## Calculated density and volume per atom of crystals that contain niobium

The table lists the density and volume per atom of 11 crystals that contain niobium, calculated with PBE in VASP. The mean atomic mass is simply worked out from the formula, not obtained from the calculations.

```json
[
  {"crystal": "NbP (P4/nmm)", "density (g/cm³)": 6.3, "mean atomic mass (u)": 62, "volume per atom (Å³)": 16.4},
  {"crystal": "SrNb (I4_1/amd)", "density (g/cm³)": 5.7, "mean atomic mass (u)": 90, "volume per atom (Å³)": 26.4},
  {"crystal": "Ta2NbO2 (P-6m2)", "density (g/cm³)": 8.5, "mean atomic mass (u)": 97, "volume per atom (Å³)": 19.0},
  {"crystal": "Nb4Ga (Pm-3m)", "density (g/cm³)": 6.9, "mean atomic mass (u)": 88, "volume per atom (Å³)": 21.1},
  {"crystal": "TiNbTe3 (cubic perovskite)", "density (g/cm³)": 6.1, "mean atomic mass (u)": 105, "volume per atom (Å³)": 28.5},
  {"crystal": "NbSnSe4 (P3m1)", "density (g/cm³)": 5.3, "mean atomic mass (u)": 88, "volume per atom (Å³)": 27.5},
  {"crystal": "NbMoTe4 (P-6m2)", "density (g/cm³)": 6.9, "mean atomic mass (u)": 117, "volume per atom (Å³)": 27.9},
  {"crystal": "ZrNb2N3 (P-3m1)", "density (g/cm³)": 7.9, "mean atomic mass (u)": 53, "volume per atom (Å³)": 11.2},
  {"crystal": "Nb2Sn2S (P4/mmm)", "density (g/cm³)": 6.8, "mean atomic mass (u)": 91, "volume per atom (Å³)": 22.3},
  {"crystal": "Nb3B5 (Im-3m)", "density (g/cm³)": 6.4, "mean atomic mass (u)": 42, "volume per atom (Å³)": 10.8},
  {"crystal": "LaNb2N2 (P6/mmm)", "density (g/cm³)": 6.0, "mean atomic mass (u)": 71, "volume per atom (Å³)": 19.5}
]
```

Crystals with a higher mean atomic mass tend to have a larger volume per atom as well, though not without exception. Not every pair follows the tendency. Ta2NbO2 has the higher mean atomic mass (97 u, compared with 88 u for NbSnSe4), yet its volume per atom is smaller (19.0 Å³, compared with 27.5 Å³).